This table covers 19 crystals that contain hydrogen. Listed are maximum zone-centre phonon frequency without LO shift, density, minimum optical phonon frequency and mean nearest-neighbour distance, calculated at the PET-OMAD-S level with UPET.

```
crystal          structure  max. phonon at Γ, no LO shift (cm⁻¹)  density (g/cm³)  min. optical phonon at Γ (cm⁻¹)  mean nearest-neighbour distance (Å)
MgH2                rutile                                  1493             1.45                           177.27                                 1.93
AlH3                  R-3c                                  1934             1.55                           273.51                                 1.73
Na2HCl              P4/mbm                                   790             1.89                           −85.70                                 2.49
RbLiH2              P4/mmm                                   907             2.07                          −532.80                                 2.66
NaHF2                 R-3m                                  1715             2.12                           153.14                                 1.44
RbKH2               P4/mmm                                   730             2.17                            61.37                                 2.89
Ca2HN                P-3m1                                   743             2.51                           180.46                                 2.44
CaHCl             P6_3/mmc                                  1125             2.58                           145.00                                 2.45
NaHF2               I4/mcm                                  1660             2.60                            87.55                                 1.47
LaH2Cl              P6/mmm                                  1045             3.65                           −48.57                                 2.46
SiTeH2              P4/mmm                                  1438             4.24                           −50.40                                 1.94
RbGaSbH               P3m1                                  1548             4.50                            70.52                                 2.17
Ba5Ge3H             I4/mcm                                   705             5.21                           −29.45                                 2.81
ZrMoH2O6               R-3                                  1287             5.26                         −1424.00                                 1.56
BaHI                P4/nmm                                   785             5.32                            62.65                                 2.94
MgTlH3    cubic perovskite                                  1169             6.13                            87.22                                 2.15
NbH2              fluorite                                  1283             6.84                          1085.21                                 1.96
WSnH2O6                R-3                                  1325             7.50                         −1367.01                                 1.55
LiTa2HO6                R3                                  1255             8.12                         −1371.67                                 1.75
```

Mean nearest-neighbour distance and maximum zone-centre phonon frequency without LO shift tend to move in opposite directions: where mean nearest-neighbour distance is larger, maximum zone-centre phonon frequency without LO shift is usually lower. Compare RbGaSbH and LiTa2HO6: RbGaSbH has the larger mean nearest-neighbour distance (2.17 Å, 1.75 Å), yet its maximum zone-centre phonon frequency without LO shift of 1548 cm⁻¹ is higher than that of LiTa2HO6, 1255 cm⁻¹.

With almost equal mean nearest-neighbour distance (1.73 Å, 1.75 Å), AlH3 and LiTa2HO6 still differ in maximum zone-centre phonon frequency without LO shift, at 1934 cm⁻¹ and 1255 cm⁻¹. Of all entries, BaHI shows the largest mean nearest-neighbour distance and NaHF2 (R-3m) the smallest: 2.94 Å against 1.44 Å.

Imaginary phonon frequencies appear in the table with a negative sign. One such frequency is enough to show that this form of the structure is not stable.